Computed maximum zone-centre phonon frequency without LO shift and volume per atom of selected crystals of two elements

The maximum zone-centre phonon frequency without LO shift and volume per atom of 10 crystals of two elements were computed with SIESTA 5.4.2, using BLYP, and are shown in the following table.

| crystal | structure | max. phonon at Γ, no LO shift (cm⁻¹) | volume per atom (Å³) |
|---|---|---|---|
| TiO2 | P4_2/nmc | 616.6 | 10.624 |
| AlN | zinc blende | 616.6 | 10.981 |
| ZrO2 | P4_2/nmc | 610.9 | 12.052 |
| MoC | WC type | 559.7 | 10.877 |
| ScN | zinc blende | 470.7 | 15.055 |
| Ta2Rh | I4/mcm | 311.8 | 17.835 |
| Ti3Au | Cu3Au type | 221.0 | 17.517 |
| NbW | Cmmm | 208.7 | 17.605 |
| Ta3Ga | Pm-3n | 208.4 | 18.082 |
| TiPt | CsCl type | 98.5 | 16.759 |

On the whole, a larger volume per atom goes together with a lower maximum zone-centre phonon frequency without LO shift in this table. Compare Ta2Rh with TiPt. The volume per atom of Ta2Rh is larger (17.835 Å³ against 16.759 Å³), while its maximum zone-centre phonon frequency without LO shift is higher (311.8 cm⁻¹ against 98.5 cm⁻¹), contrary to the tendency. Of the crystals in the table, Ta3Ga has the largest volume per atom (18.082 Å³) and TiO2 the smallest (10.624 Å³).